Computed density of states near the Fermi level and work function of films with (0001) faces

All 6 films with (0001) faces in the table were run through PySCF 2.15.1 with LDA to obtain their density of states near the Fermi level and work function. Structures were relaxed beforehand with r2SCAN.

```
crystal,crystal structure,film,DOS within 0.2 eV of the Fermi level (states/eV per atom),work function (eV)
BaPb3(0001),R-3m,22.9 Å,0.48,3.367
ScSn3(0001),P6_3/mmc,11.3 Å,0.71,4.227
Bi(0001),R-3m,15.5 Å,0.13,4.318
Al(0001),P6_3/mmc,11.8 Å,0.47,4.402
WMo2(0001),CdI2 type,13.6 Å,0.77,4.466
HfCu2P2(0001),P-3m1,18.2 Å,0.14,4.796
```

Across these crystals, density of states near the Fermi level and work function do not follow each other in any evident way.